# Films with (11-20) faces: calculated ionisation energy and electron affinity

The table lists the ionisation energy and electron affinity of 15 films with (11-20) faces, as calculated at the WC level with Quantum ESPRESSO 7.5. All structures had been relaxed previously, using PBEsol.

```
crystal            crystal structure                    film  ionisation energy (eV)  electron affinity (eV)
In2PN(11-20)                    P3m1                   9.5 Å                     5.0                    4.73
Hg5Se4S(11-20)                   R3m                   6.5 Å                     5.3                    4.62
CdSe(11-20)                 wurtzite                   8.6 Å                     5.8                    4.28
Ge2SnSe2S(11-20)                P3m1                   7.9 Å                     4.8                    4.02
CdZnS2(11-20)                   P3m1                   7.9 Å                     6.1                    3.96
MgCdS2(11-20)                      –   8 Å, S at the surface                     6.3                    3.92
MgZn3CdSe5(11-20)                R3m                   8.2 Å                     5.8                    3.91
MgCdTeS(11-20)                     –  8 Å, Te at the surface                     5.0                    3.72
Zn4TeSe2S(11-20)                P3m1                  10.0 Å                     5.3                    3.69
Si5Ge(11-20)                    P3m1         7.8 Å, H-capped                     4.7                    3.57
Pb2SeS(11-20)                   R-3m                   8.5 Å                     4.6                    3.49
YZrHCl(11-20)                    R3m                   7.0 Å                     2.9                    2.82
BaZrS3(11-20)                   P3m1                   8.9 Å                     4.4                    2.76
YCuSO(11-20)                     R3m                   9.5 Å                     4.1                    2.52
ScAlN2(11-20)                   P3m1                  10.0 Å                     4.3                    2.05
```

A higher ionisation energy is, in most cases, accompanied by a larger electron affinity. A departure from this tendency is seen for MgCdS2(11-20) and In2PN(11-20). Although the ionisation energy of MgCdS2(11-20) (6.3 eV) is higher than that of In2PN(11-20) (5.0 eV), its electron affinity is smaller, at 3.92 eV against 4.73 eV. The mean ionisation energy is 5.8 eV for the 5 crystals that contain cadmium and 4.5 eV for those that do not. The highest ionisation energy in the table is found for MgCdS2(11-20) (6.3 eV), and the lowest for YZrHCl(11-20) (2.9 eV).